Table of volume per atom and density for crystals with the rock-salt structure

The table lists the volume per atom and density of 10 crystals with the rock-salt structure, calculated with PBE in the unnamed plane-wave code.

| crystal | volume per atom (Å³) | density (g/cm³) |
|---|---|---|
| GeI | 31.37 | 5.28 |
| OsTe | 20.41 | 12.93 |
| NaB | 19.45 | 1.44 |
| NbAs | 18.41 | 7.57 |
| BBi | 18.36 | 9.94 |
| MoSe | 17.78 | 8.17 |
| IrSe | 17.45 | 12.90 |
| CaH | 17.03 | 2.00 |
| InH | 15.89 | 6.05 |
| CoH | 6.36 | 7.83 |

Sorting by volume per atom does not bring the density into any recognisable order for this set. To get the density in g/cm³, divide the mean atomic mass in u by the volume per atom in Å³ and multiply by 1.6605. Grouping the crystals helps here: the 3 that contain hydrogen have a mean volume per atom of 13.09 Å³, the rest a mean of 20.46 Å³.